# Band gap, lattice parameter a and density in crystals of space group P3m1 that contain phosphorus, computed values

Below are band gap, lattice parameter a and density for 8 crystals of space group P3m1 that contain phosphorus. All numbers come from RPBE calculations run in VASP.

```
crystal  band gap (eV)   a (Å)  density (g/cm³)
GaInBiP            0.0  4.3659              5.7
GaInSbP            0.0  4.3236              4.8
GaInAsP            0.0  4.1625              4.7
AlInAsP            0.6  4.1426              4.0
GaBSbP             0.7  3.8146              4.8
AlBSbP             0.7  3.8122              3.9
AlBP2              0.6  3.5440              2.5
B2PN               0.6  2.9147              3.1
```

The lattice parameter a mostly follows the density: the higher the one, the larger the other, with some exceptions. GaBSbP and GaInAsP go against this: GaBSbP has the higher density (4.8 g/cm³ against 4.7 g/cm³), yet its lattice parameter a is smaller, 3.8146 Å against 4.1625 Å. Of all entries, GaInBiP has the highest density (5.7 g/cm³) and AlBP2 the lowest (2.5 g/cm³).

With RPBE, calculated band gaps usually come out smaller than measured values.